### Crystals of space group R-3m, calculated shear modulus, mean nearest-neighbour distance and elastic constant C44

The table lists the shear modulus, mean nearest-neighbour distance and elastic constant C44 of 9 crystals of space group R-3m, calculated with EAM in LAMMPS 22 Jul 2025. Unlike the other columns, the mean atomic mass is obtained directly from the formula and not from the calculations.

| crystal | shear modulus (GPa) | mean nearest-neighbour distance (Å) | C44 (GPa) | mean atomic mass (u) |
|---|---|---|---|---|
| ZrTaW2Mo4 | 105.15 | 2.746 | 101 | 128 |
| Ni5Cu3 | 79.01 | 2.511 | 69 | 61 |
| FeCo2Ni4 | 68.29 | 2.495 | 58 | 58 |
| Co2NiCu | 67.85 | 2.496 | 58 | 60 |
| FeCo2Pt4 | 65.43 | 2.609 | 58 | 136 |
| FeCo2Pd4 | 59.75 | 2.636 | 52 | 86 |
| Zr2Ta3 | 53.68 | 2.898 | 49 | 145 |
| Cu6Pt | 41.89 | 2.551 | 38 | 82 |
| Ti2Al3 | 20.93 | 2.887 | 17 | 35 |

The table shows a tendency for the shear modulus to rise with the elastic constant C44. The highest and lowest values of the elastic constant C44 are those of ZrTaW2Mo4 (101 GPa) and Ti2Al3 (17 GPa).